For 8 point defects in crystals that contain titanium, we calculate the distance to the site's neighbours, change in volume per atom and density of states near the Fermi level with HSE06, running the calculations in the unnamed plane-wave code, and collect the results in the table below.

```
crystal     crystal structure                      defect  mean distance to neighbours (Å)  change in volume (%)  DOS within 0.4 eV of the Fermi level (states/eV per atom)
Ti3Pd5                 P4/mmm  Hf-doped, cell of 32 atoms                             2.96                 1.104                                                       0.45
Ti3Au                   Pm-3n  Ta-doped, cell of 32 atoms                             2.96                 0.301                                                       0.61
Ba3TiTa2O9              P-3m1   N-doped, cell of 45 atoms                             1.98                 0.055                                                       0.19
TiCoSi                  P-62m  Ni-doped, cell of 27 atoms                             2.62                 0.261                                                       0.34
Ti2AlN               P6_3/mmc                    2.78% Pb                             2.65                 1.338                                                       0.32
TiSe                NiAs type  Sn-doped, cell of 36 atoms                             2.75                 4.838                                                       0.45
Ti6SiGe2                P-62m  As-doped, cell of 54 atoms                             2.58                 0.067                                                       0.42
TiN                 rock salt                    6.25% Pd                             2.26                 1.828                                                       0.35
```

Where the distance to the site's neighbours is larger, the density of states near the Fermi level tends to be higher too. Compare Ti2AlN with 2.78% Pb with As-doped Ti6SiGe2. The distance to the site's neighbours is larger for Ti2AlN with 2.78% Pb, 2.65 Å against 2.58 Å, and still the density of states near the Fermi level of Ti2AlN with 2.78% Pb is lower: 0.32 states/eV per atom against 0.42 states/eV per atom.